Crystals that contain oxygen: band gaps

The table lists the band gaps of 12 crystals that contain oxygen, calculated with SCAN in GPAW. The geometries used here had been relaxed with PBEsol. The mean atomic mass is derived from the formula alone.

| crystal | mean atomic mass (u) | band gap (eV) |
|---|---|---|
| AlGaIn2O6 (P-6m2) | 42.23 | 2.38 |
| Hf3NbO8 (P-4m2) | 63.03 | 0.00 |
| BaSrTi2O6 (Fm-3m) | 41.67 | 2.25 |
| AlAuO2 (P6_3/mmc) | 63.99 | 0.88 |
| SrNbO3 (cubic perovskite) | 45.70 | 0.00 |
| ZnCdSn2O6 (R3) | 51.12 | 1.81 |
| LiCoO2 (R-3m) | 24.47 | 2.41 |
| SiGeSn2O6 (R3) | 43.41 | 2.16 |
| SiO2 (I-42d) | 20.03 | 6.40 |
| Be4TeO7 (F-43m) | 22.97 | 2.06 |
| ZrO2 (P4_2/nmc) | 41.07 | 4.67 |
| GeO2 (P3_221) | 34.88 | 3.99 |

A higher mean atomic mass mostly goes with a smaller band gap. AlGaIn2O6 has a higher mean atomic mass than Be4TeO7 (42.23 u against 22.97 u). Its band gap, at 2.38 eV, is nevertheless larger than the 2.06 eV of Be4TeO7.